Calculated Poisson's ratio and longitudinal speed of sound of crystals that contain lanthanum

For 10 crystals that contain lanthanum I computed Poisson's ratio and longitudinal speed of sound at the LDA level in Quantum ESPRESSO. The table gives the values.

```
crystal     structure  Poisson's ratio  longitudinal speed of sound (km/s)
LaSnPb2        P4/mmm            0.301                               3.155
LaSn2Pb        P4/mmm            0.294                               3.432
La4Sb3As        Pm-3m            0.269                               4.115
La4PTe3         Pm-3m            0.298                               4.184
La4As3P         Pm-3m            0.258                               4.724
La4AsP3         Pm-3m            0.257                               5.022
LaP         rock salt            0.257                               5.200
LaSc3As4        Pm-3m            0.251                               5.329
SrLaCu4Si4       Cmmm            0.249                               5.845
LaB6            Pm-3m            0.200                               8.762
```

As a rule, the Poisson's ratio is lower where the longitudinal speed of sound is higher, though not in every case. This does not hold for La4PTe3 and LaSn2Pb. Although La4PTe3 has the higher longitudinal speed of sound (4.184 km/s against 3.432 km/s), its Poisson's ratio of 0.298 is higher than that of LaSn2Pb, 0.294. Of all the crystals, LaB6 has the highest longitudinal speed of sound, at 8.762 km/s, and LaSnPb2 has the lowest, at 3.155 km/s.